Table of mean nearest-neighbour distance and density of states near the Fermi level for crystals of space group Cm

For 13 crystals of space group Cm, the table gives the mean nearest-neighbour distance and density of states near the Fermi level calculated with PBE in VASP 6.6.1.

| crystal | mean nearest-neighbour distance (Å) | DOS within 0.2 eV of the Fermi level (states/eV per atom) |
|---|---|---|
| Ni3Sn3Sb | 2.61 | 0.45 |
| SrHfSb6 | 2.98 | 0.48 |
| Sr2Pd3PtAs4 | 2.68 | 0.44 |
| ZnAl | 2.81 | 0.32 |
| Al2CuPt | 2.57 | 0.26 |
| BaMgBi2Sb2 | 3.11 | 0.42 |
| Y3TiO6 | 2.10 | 0.26 |
| B4AsN3 | 1.64 | 0.02 |
| NiCu4Ag | 2.56 | 0.42 |
| Hf2Ti2CN3 | 2.19 | 0.36 |
| TaNbAsP | 2.56 | 0.16 |
| Al5Cu2Ag2Rh | 2.54 | 0.26 |
| TaWCN | 2.20 | 0.10 |

The table shows a tendency for a higher density of states near the Fermi level to go along with a larger mean nearest-neighbour distance. Hf2Ti2CN3 and TaNbAsP go against this tendency. The density of states near the Fermi level of Hf2Ti2CN3 is higher (0.36 states/eV per atom against 0.16 states/eV per atom), but its mean nearest-neighbour distance is smaller (2.19 Å against 2.56 Å). It remains open from these calculations whether each crystal can be made. Several of them exist only on paper.